### Fermi velocity and density of states near the Fermi level for a set of crystals of space group P4_2/mmc

The table lists the Fermi velocity and density of states near the Fermi level of 6 crystals of space group P4_2/mmc, calculated with SCAN in GPAW. The geometry of each crystal was taken from a previous relaxation with PBEsol. Of the listed quantities, the mean atomic mass is the one that does not depend on the calculations, since the formula determines it.

| crystal | mean Fermi velocity (×10⁵ m/s) | mean atomic mass (u) | DOS within 0.2 eV of the Fermi level (states/eV per atom) |
|---|---|---|---|
| SnH | 12.62 | 59.9 | 0.28 |
| MoH | 5.37 | 48.5 | 0.48 |
| CuS | 6.39 | 47.8 | 0.38 |
| ZrH | 3.95 | 46.1 | 0.47 |
| CuO | 3.02 | 39.8 | 0.54 |
| NiH | 3.79 | 29.9 | 0.43 |

With 0.54 states/eV per atom, the density of states near the Fermi level of CuO is the highest in the table. The density of states near the Fermi level of SnH, 0.28 states/eV per atom, is the lowest. The Fermi velocity mostly runs against the density of states near the Fermi level: crystals with a higher density of states near the Fermi level generally show a lower Fermi velocity. Not every pair follows the tendency. MoH has the higher density of states near the Fermi level (0.48 states/eV per atom, compared with 0.43 states/eV per atom for NiH), yet its Fermi velocity is higher (5.37 ×10⁵ m/s, compared with 3.79 ×10⁵ m/s).